Listed are 14 films with (001) faces that contain oxygen with their ionisation energy, mean nearest-neighbour distance and minimum direct gap, all calculated with PBEsol as implemented in GPAW.

| crystal | crystal structure | film | ionisation energy (eV) | mean nearest-neighbour distance (Å) | minimum direct gap (eV) |
|---|---|---|---|---|---|
| SrWO4(001) | I4_1/a | 11.8 Å | 7.2 | 1.91 | 4.34 |
| MgZr2O5(001) | Cmcm | 15.6 Å | 5.4 | 1.98 | 3.99 |
| MgO(001) | – | 10 Å, Mg at the surface | 5.3 | 2.10 | 3.68 |
| CaSeO4(001) | I4_1/a | 11.6 Å | 7.6 | 1.78 | 3.48 |
| HfO2(001) | rutile | 8.0 Å | 5.3 | 2.00 | 3.23 |
| Al2O3(001) | C2/m | 5.5 Å | 6.6 | 1.76 | 3.01 |
| TaAlO4(001) | – | 10 Å, O at the surface | 6.8 | 1.87 | 2.98 |
| BiVO4(001) | I4_1/a | 5.8 Å | 7.3 | 1.81 | 2.67 |
| TeO2(001) | P4_32_12 | 9.3 Å | 5.3 | 1.88 | 2.63 |
| HfGeO4(001) | P2/c | 7.4 Å | 5.8 | 1.92 | 2.61 |
| TiO2(001) | Pnma | 4.5 Å | 6.4 | 1.85 | 2.23 |
| HfSO(001) | P2_13 | 11.3 Å | 5.1 | 2.17 | 2.15 |
| Ge2SnO6(001) | C2/c | 8.0 Å | 7.1 | 1.83 | 1.08 |
| SnO2(001) | P4_2/mnm | 6.4 Å | 6.9 | 1.98 | 0.89 |

- The ionisation energies span 5.1 eV (HfSO(001)) to 7.6 eV (CaSeO4(001)).
- Crystals with a higher ionisation energy mostly have a smaller mean nearest-neighbour distance, though not without exception.
- The tendency does not hold for SrWO4(001) and Al2O3(001). With a higher ionisation energy (7.2 eV against 6.6 eV), SrWO4(001) still has a larger mean nearest-neighbour distance (1.91 Å against 1.76 Å).